Distance to the site's neighbours and change in volume per atom across point defects in crystals that contain silver

Take 8 point defects in crystals that contain silver. Their distance to the site's neighbours and change in volume per atom, as listed below, were obtained from r2SCAN calculations in VASP.

```
crystal     crystal structure                      defect  mean distance to neighbours (Å)  change in volume (%)
Ag                        fcc                     3.7% Pt                            2.886                -0.436
InAgSe2                  R-3m  Hg-doped, cell of 28 atoms                            2.868                -0.287
VAg3Te4                 P-43m  Bi-doped, cell of 32 atoms                            2.766                 0.032
In3AgP2Te2              P-4m2                    12.5% Ge                            2.596                 0.465
K3Ag3As2                 R-3m   S-doped, cell of 32 atoms                            2.519                -0.676
ZnAg2SiO4                  Pc  As-doped, cell of 32 atoms                            2.351                 3.166
Ag2F                CdI2 type                    12.5% Na                            2.144                 1.253
AlAgO2                   R-3m  Sc-doped, cell of 28 atoms                            2.083                 3.402
```

Sc-doped AlAgO2 has the largest change in volume per atom here, 3.402 %. S-doped K3Ag3As2 has the smallest, -0.676 %. The change in volume per atom and the distance to the site's neighbours tend to go opposite ways. A larger change in volume per atom usually comes with a smaller distance to the site's neighbours. There can be exceptions. Hg-doped InAgSe2 and S-doped K3Ag3As2 break the pattern. The change in volume per atom of Hg-doped InAgSe2 is larger: -0.287 % against -0.676 %. But its distance to the site's neighbours is larger: 2.868 Å against 2.519 Å.